Volume per atom, density and formation energy for a set of crystals of space group Fmmm

Listed here are 8 crystals of space group Fmmm together with their volume per atom, density and formation energy, each obtained from a MACE-MPA-0 calculation in MACE.

| crystal | volume per atom (Å³) | density (g/cm³) | formation energy (eV/atom) |
|---|---|---|---|
| Y3InAs2Br6 | 31.7 | 4.4 | -1.35 |
| FeSb2 | 19.9 | 8.3 | 0.16 |
| TaW2 | 16.8 | 18.1 | -0.06 |
| NbW2 | 16.7 | 15.3 | -0.06 |
| In2TeSe | 32.0 | 5.7 | -0.38 |
| Sr3CaAs2H2 | 25.2 | 3.7 | -0.86 |
| SrCa3As2H2 | 23.0 | 3.2 | -0.89 |
| Fe2Ru | 12.9 | 9.1 | 0.17 |

- In general, the volume per atom tends to be smaller where the formation energy is higher, though not in every case.
- Not every pair follows the pattern. For In2TeSe and SrCa3As2H2, the formation energies are -0.38 eV/atom and -0.89 eV/atom, so In2TeSe has the higher formation energy, yet the volumes per atom are 32.0 Å³ and 23.0 Å³, and the volume per atom of In2TeSe is the larger one.
- Among the 3 crystals that contain arsenic, the formation energy averages -1.03 eV/atom, while the others average -0.03 eV/atom.
- The formation energy is highest for Fe2Ru and lowest for Y3InAs2Br6, with values of 0.17 eV/atom and -1.35 eV/atom.